**Band gap and surface energy of films that contain cadmium**

For each of 10 films that contain cadmium the table gives band gap and surface energy from PBE calculations run in Quantum ESPRESSO 7.5.

```
crystal           crystal structure    film  band gap (eV)  surface energy (J/m²)
BeCdHgTe3(11-20)               P3m1   4.5 Å          1.912                    0.1
CdSn2Te2Se(010)              P2_1/m   4.4 Å          0.902                    0.1
CdHgAsI(11-20)                  R3m   6.9 Å          1.495                    0.1
Cd2TeSe(11-20)                 P3m1  11.3 Å          1.225                    0.2
CdSe(110)               zinc blende  13.2 Å          1.091                    0.3
Cd5Se4S(11-20)                  R3m   6.5 Å          1.505                    0.3
CdS(11-20)                NiAs type  15.3 Å          1.045                    0.3
Cd2P3Cl(001)                   C2/c  15.1 Å          0.000                    0.6
Mg5Cd(010)                     C2/m   4.8 Å          0.000                    0.7
CaZnCd(010)                    Ima2   8.0 Å          0.000                    0.8
```

Averaged over the 3 crystals that contain tellurium, the surface energy is 0.1 J/m², against 0.4 J/m² for the rest. On the whole, the surface energy is lower for crystals whose band gap is larger. The tendency fails for Cd5Se4S(11-20) compared with CdSn2Te2Se(010). Its band gap is larger (1.505 eV against 0.902 eV), but its surface energy is higher (0.3 J/m² against 0.1 J/m²).